### Densities of states near the Fermi level of crystals that contain silicon

For 8 crystals that contain silicon, the densities of states near the Fermi level were calculated with revPBE in FLEUR and are given in the table. The structures were not relaxed with the method used here but with r2SCAN. Unlike the other columns, the mean atomic mass is not calculated but taken from the formula.

```
crystal     structure  DOS within 0.2 eV of the Fermi level (states/eV per atom)  mean atomic mass (u)
TiSi             Cmmm                                                       0.58                  38.0
HfTi2VSi4        Pmmm                                                       0.59                  54.7
ZrSi             Cmmm                                                       0.47                  59.7
HfTi2TaSi4       Pmmm                                                       0.57                  70.9
Si5Sn2Pb         Cmm2                                                       0.07                  73.1
TiTaSiGe         Pmmn                                                       0.46                  82.4
HfSi             Cmmm                                                       0.47                 103.3
SiGe3Pb2           Cm                                                       0.11                 110.1
```

Of all entries, HfTi2VSi4 has the highest density of states near the Fermi level (0.59 states/eV per atom) and Si5Sn2Pb the lowest density of states near the Fermi level (0.07 states/eV per atom). In general, the mean atomic mass is lower where the density of states near the Fermi level is higher.

An exception appears when HfSi is compared with Si5Sn2Pb. With a density of states near the Fermi level of 0.47 states/eV per atom against 0.07 states/eV per atom, HfSi has the higher density of states near the Fermi level, while its mean atomic mass (103.3 u) is higher than that of Si5Sn2Pb (73.1 u). The density of states near the Fermi level is almost equal for TiSi and HfTi2TaSi4, at 0.58 states/eV per atom and 0.57 states/eV per atom. Their mean atomic masses differ clearly, at 38.0 u and 70.9 u.